Films that contain oxygen: electron affinity and minimum direct gap

The table lists the electron affinity and minimum direct gap of 8 films that contain oxygen, calculated with LDA in Quantum ESPRESSO. Structural relaxation was done beforehand with PBE, a different method from that of the calculations themselves.

```
crystal       crystal structure    film  electron affinity (eV)  minimum direct gap (eV)
Al2O3(0001)                R-3c   6.6 Å                   2.429                    4.857
Ba2SO(11-20)               P3m1   6.9 Å                   2.082                    1.960
Cs2O(11-20)                R-3m   8.5 Å                   1.729                    0.653
SrCO3(010)                 Pnma  10.3 Å                   2.568                    3.745
LaYO3(11-20)               P3m1   7.6 Å                   1.650                    3.141
CO2(001)               P4_12_12   8.5 Å                   3.921                    5.675
Li2CO3(001)                C2/c   8.7 Å                   1.291                    5.181
MgO(110)              rock salt   7.5 Å                   3.108                    1.873
```

No consistent pattern links the minimum direct gap to the electron affinity in these data. On average, the minimum direct gap is 4.867 eV for the 3 crystals that contain carbon and 2.497 eV for the rest. The minimum direct gap ranges from 0.653 eV for Cs2O(11-20) to 5.675 eV for CO2(001).